Each of the 11 crystals that contain aluminium in the table was calculated with PET-OMat-S in UPET 0.3.1, and the columns give the volume per atom, shear modulus and minimum optical phonon frequency that came out.

```
crystal,volume per atom (Å³),shear modulus (GPa),min. optical phonon at Γ (cm⁻¹)
Sc4AlInIr2 (Pmmm),19.016,41.99,51
Al4Ni3Cu2Ru (P3m1),13.861,44.60,75
AlCoCu (half-Heusler),14.069,3.72,209
Al3GaCu2 (Pmmm),16.414,39.17,-53
Al4Ni2AgRu (P4/mmm),13.470,44.40,95
HfAl2 (cubic Laves),17.333,84.29,110
Al2CoNi (R3m),12.844,55.99,111
AlMo2B2 (Cmmm),11.096,149.36,193
AlNi6Au (P4/mmm),11.901,70.45,111
Al2Ga6PN7 (Cm),12.426,86.77,76
Al2CO (P-4m2),11.312,102.29,300
```

The shear modulus and the volume per atom broadly run against each other here. Where the shear modulus is higher, the volume per atom is mostly smaller. The tendency does not hold for HfAl2 and Al4Ni2AgRu. The shear modulus of HfAl2 is higher, 84.29 GPa compared with 44.40 GPa, but its volume per atom, 17.333 Å³, is larger than that of Al4Ni2AgRu, 13.470 Å³.

Another exception appears when Sc4AlInIr2 is compared with AlCoCu. Although Sc4AlInIr2 has the higher shear modulus of the two (41.99 GPa versus 3.72 GPa), its volume per atom of 19.016 Å³ is larger than the value of 14.069 Å³ found for AlCoCu. In the volume per atom column the two ends are Sc4AlInIr2 and AlMo2B2: Sc4AlInIr2 has the largest volume per atom with 19.016 Å³, and AlMo2B2 the smallest volume per atom with 11.096 Å³. When reading the phonon frequencies below, treat any negative entry as an imaginary frequency, which tells us that the structure is not stable as it stands.